We calculated the longitudinal speed of sound, Poisson's ratio and minimum optical phonon frequency of 7 crystals that contain palladium with PET-OMAD-S in UPET 0.3.1, and the results are listed below.

| crystal | longitudinal speed of sound (km/s) | Poisson's ratio | min. optical phonon at Γ (cm⁻¹) |
|---|---|---|---|
| Hg2Pd (P4/mmm) | 3.0 | 0.357 | 43.84 |
| Hf3Pd5 (P4/mmm) | 4.1 | 0.363 | 53.88 |
| InAu2Pd (P3m1) | 3.3 | 0.407 | 60.45 |
| InPd2Ge (Pmn2_1) | 4.2 | 0.359 | 68.63 |
| Au3Pd2Ir (C2/m) | 3.9 | 0.375 | 74.79 |
| ZrPd2Si2 (I4/mmm) | 5.7 | 0.341 | 105.88 |
| TaPd2 (Immm) | 4.7 | 0.337 | 115.99 |

As a rule of thumb, the longitudinal speed of sound tends to be higher where the minimum optical phonon frequency is higher. There are exceptions. InAu2Pd goes against this: its minimum optical phonon frequency is higher than that of Hf3Pd5 (60.45 cm⁻¹ against 53.88 cm⁻¹), yet its longitudinal speed of sound is lower (3.3 km/s against 4.1 km/s).